**Films with (001) faces: calculated work function and density of states near the Fermi level**

I ran LDA calculations in CP2K 2026.2 for 15 films with (001) faces, and the table gives the resulting work function and density of states near the Fermi level. Before these runs, the structures had already been relaxed with r2SCAN.

| crystal | crystal structure | film | work function (eV) | DOS within 0.2 eV of the Fermi level (states/eV per atom) |
|---|---|---|---|---|
| ScAs(001) | rock salt | 13.5 Å | 4.565 | 0.13 |
| MgZn2(001) | C2/c | 9.6 Å | 3.924 | 0.27 |
| CuAgSn(001) | I4/mmm | 12.6 Å | 4.669 | 0.33 |
| NiSi(001) | P2_13 | 11.2 Å | 4.854 | 0.35 |
| YSe(001) | rock salt | 5.7 Å | 3.334 | 0.42 |
| TiAl2(001) | I4_1/amd | 18.1 Å | 4.386 | 0.45 |
| TiSi2(001) | Cmcm | 7.1 Å | 4.639 | 0.46 |
| NiGe(001) | Pnma | 8.6 Å | 4.473 | 0.49 |
| CrAl(001) | P4/nmm | 11.6 Å | 3.470 | 0.51 |
| Ni2SiGe(001) | P2_1/m | 5.7 Å | 4.307 | 0.55 |
| In2Ni3Sb2(001) | C2/m | 5.0 Å | 4.437 | 0.62 |
| CaAg(001) | Cmcm | 13.7 Å | 3.244 | 0.62 |
| NiSbS(001) | P2_13 | 5.9 Å | 4.744 | 0.64 |
| CaBi2(001) | Cmcm | 6.8 Å | 4.195 | 1.00 |
| Zr2Cu(001) | I4/mmm | 5.5 Å | 4.062 | 1.97 |

Of all the crystals in the table, Zr2Cu(001) came out with the highest density of states near the Fermi level, 1.97 states/eV per atom, while ScAs(001) came out with the lowest density of states near the Fermi level, 0.13 states/eV per atom. I could not see any clear link between the density of states near the Fermi level and the work function in these results.